Crystals that contain barium: volume per atom, maximum atomic spin moment and formation energy

Below, volume per atom, maximum atomic spin moment and formation energy for 10 crystals that contain barium. All of it was calculated in VASP at the PBE level.

| crystal | structure | volume per atom (Å³) | max. spin moment of an atom (μB) | formation energy (eV/atom) |
|---|---|---|---|---|
| Ba2SrMn5 | Ama2 | 26.20 | 3.1 | 0.519 |
| Ba2Ca2Al3Fe2 | P6_3/mmc | 26.58 | 2.5 | 0.078 |
| Ba3Ni4Si4Ge12 | I4/mmm | 19.65 | 0.0 | -0.299 |
| BaMgMnSn2 | P4/nmm | 27.86 | 3.8 | -0.312 |
| Ba7Al2Fe2Si9 | Fmm2 | 27.40 | 1.9 | -0.339 |
| BaCoGe2 | Pnma | 23.83 | 0.0 | -0.411 |
| BaCo2Si2 | P2_1/c | 18.35 | 0.0 | -0.471 |
| BaFe2P4 | Fddd | 17.47 | 0.0 | -0.624 |
| Ba2CoP3 | P2_1/c | 24.27 | 0.0 | -0.808 |
| BaCaV2O6 | P-6m2 | 13.14 | 0.2 | -2.545 |

Looking at volume per atom, the range runs from 13.14 Å³ for BaCaV2O6 up to 27.86 Å³ for BaMgMnSn2. On the whole, the crystals with a larger volume per atom are also the ones with a larger maximum atomic spin moment. Take Ba3Ni4Si4Ge12 and BaCaV2O6: the volume per atom is larger for Ba3Ni4Si4Ge12 (19.65 Å³ against 13.14 Å³), but the maximum atomic spin moment is smaller (0.0 μB against 0.2 μB).